In this section we turn to 12 crystals that contain silicon, whose net spin moment per atom outside the frozen 4f shells and volume per atom were calculated with PBE using VASP and are set out in the table below. The mean atomic mass is listed alongside the calculated values, although it follows simply from the composition given by the formula.

```
crystal       structure  net moment per atom, without frozen 4f (μB)  mean atomic mass (u)  volume per atom (Å³)
HoFe3Si7           R-3c                                        0.000                    48                  13.5
Pr2Fe12Si7          P-6                                        0.807                    55                  13.4
ErZr2V3Si6         Immm                                        0.028                    56                  16.1
TbCrSi3            Cmmm                                        0.000                    59                  17.4
TbCo8Si3           C2/c                                        0.499                    60                  12.1
HoCo9Si2       I4_1/amd                                        0.774                    63                  12.1
TbFe4Si2         Pmn2_1                                        0.000                    63                  13.6
HoV6Si2Ge4       P6/mmm                                        0.000                    63                  15.2
Sm2Fe15Si2         R-3m                                        1.499                    63                  13.3
HoCo5Si        P6_3/mmc                                        0.729                    70                  12.9
Tm2Hf2Mn4Si7     I4/mmm                                        0.357                    74                  15.2
Sm2TbFeSi2         Pnma                                        0.000                    95                  22.7
```

Comparing the net spin moment per atom outside the frozen 4f shells with the volume per atom, one finds that a larger net spin moment per atom outside the frozen 4f shells goes with a smaller volume per atom in most of the table. The tendency does not hold everywhere. Compared with TbCo8Si3, Pr2Fe12Si7 has the larger net spin moment per atom outside the frozen 4f shells (0.807 μB against 0.499 μB) but a volume per atom that is larger, 13.4 Å³ against 12.1 Å³.